GPAW was used to calculate volume per atom and maximum zone-centre phonon frequency without LO shift at the LDA level for 7 crystals that contain sulfur, and the table reports the values obtained. Calculated densities with LDA are usually slightly too high, because the volumes are slightly smaller than measured.

\begin{tabular}{lrrr}
\hline
crystal & structure & volume per atom (Å³) & max. phonon at Γ, no LO shift (cm⁻¹) \\
\hline
AlPbS2F & P4/mmm & 16.748 & 502.87 \\
CdHgTeS & P3m1 & 28.452 & 268.45 \\
MgS & wurtzite & 21.827 & 349.10 \\
HfS2 & P4\_2/nmc & 19.274 & 386.99 \\
Mg2SeS & P-4m2 & 23.500 & 332.57 \\
CdHgS2 & P3m1 & 24.218 & 303.48 \\
ZrS & WC type & 16.882 & 337.16 \\
\hline
\end{tabular}

Of all entries, CdHgTeS has the largest volume per atom, 28.452 Å³, and AlPbS2F the smallest, 16.748 Å³. On the whole, volume per atom decreases as maximum zone-centre phonon frequency without LO shift increases. Entries with a higher maximum zone-centre phonon frequency without LO shift mostly show a smaller volume per atom. The tendency does not hold for MgS compared with ZrS. Although the maximum zone-centre phonon frequency without LO shift of MgS is higher (349.10 cm⁻¹ against 337.16 cm⁻¹), its volume per atom, 21.827 Å³, is larger than the 16.882 Å³ of ZrS.